# Crystals that contain nitrogen: densities of states near the Fermi level

Calculated values (rev-vdW-DF2, CP2K) of the densities of states near the Fermi level are listed for 8 crystals that contain nitrogen. All structures were first relaxed with PBEsol. Mean atomic mass: taken from the formula, not from the calculations.

```
crystal    structure  DOS within 0.2 eV of the Fermi level (states/eV per atom)  mean atomic mass (u)
Ru2N        I4_1/amd                                                      1.196                  72.0
Hf2TiMoN4     I4/mmm                                                      0.576                  69.6
ZrNb2RuN4      P-6m2                                                      0.467                  54.3
ZrNb2MoN4      P-6m2                                                      0.380                  53.6
HfTiRuN3        Imm2                                                      0.377                  61.6
ZrHfNb2N4      P-6m2                                                      0.361                  63.9
Zr2HfN3        P-3m1                                                      0.309                  67.2
ZrTaNb2N4      P-6m2                                                      0.214                  64.3
```

Of all entries, Ru2N has the highest density of states near the Fermi level and ZrTaNb2N4 the lowest: 1.196 states/eV per atom and 0.214 states/eV per atom. No clear link between density of states near the Fermi level and mean atomic mass is visible here. Of the crystals, 5 contain zirconium. Their mean density of states near the Fermi level is 0.346 states/eV per atom, against 0.716 states/eV per atom for the others.